Work function and density of states near the Fermi level of films with (11-20) faces, calculated values

For this sheet I ran RPBE calculations in SIESTA 5.4.2 on 18 films with (11-20) faces. The table gives the resulting work function and density of states near the Fermi level. Before these calculations, I relaxed the crystal structures with PBEsol.

```
crystal            crystal structure                     film  work function (eV)  DOS within 0.2 eV of the Fermi level (states/eV per atom)
Ti2CO(11-20)                    R-3m                    9.0 Å                2.69                                                      0.354
CuAuSn2(11-20)                 P-3m1                    6.3 Å                4.02                                                      0.616
Zn2Al21Ag5(11-20)                  –  10 Å, Zn at the surface                3.78                                                      0.453
FeNi(11-20)                  WC type                    4.9 Å                3.75                                                      0.959
Mo2N(11-20)                     R-3m                    5.8 Å                3.53                                                      0.693
Li4InAg2Bi(11-20)                R3m                    9.3 Å                3.48                                                      0.348
NaMoO2(11-20)                   R-3m                    7.1 Å                1.96                                                      0.214
TaNbC2(11-20)                  P-6m2                    9.1 Å                3.43                                                      0.555
TaC(11-20)                   WC type                    9.1 Å                3.52                                                      0.544
Al21Ag5Hg2(11-20)                  –  10 Å, Hg at the surface                3.80                                                      0.444
La2CuAgSi2(11-20)              P-6m2                    6.4 Å                3.15                                                      0.788
Al3Ag(11-20)                       –  10 Å, Ag at the surface                3.84                                                      0.432
ScTaC2(11-20)                   R-3m                    4.8 Å                3.42                                                      0.476
NiCu(11-20)                     R-3m                    7.4 Å                3.88                                                      0.982
TiMoC2(11-20)                  P-6m2                    3.6 Å                3.60                                                      0.652
Cd3Se2S(11-20)                 P-3m1                    5.9 Å                4.65                                                      0.315
Al3Cu4(11-20)                   R-3m                    4.0 Å                4.07                                                      0.357
Cd2NF(11-20)                    R-3m                    5.2 Å                4.06                                                      0.470
```

I find the highest density of states near the Fermi level for NiCu(11-20) (0.982 states/eV per atom) and the lowest for NaMoO2(11-20) (0.214 states/eV per atom). I looked for a connection between the work function and the density of states near the Fermi level but see none that is clear. Nearly the same work function does not mean the same density of states near the Fermi level here: Zn2Al21Ag5(11-20) has 3.78 eV and 0.453 states/eV per atom, FeNi(11-20) has 3.75 eV and 0.959 states/eV per atom.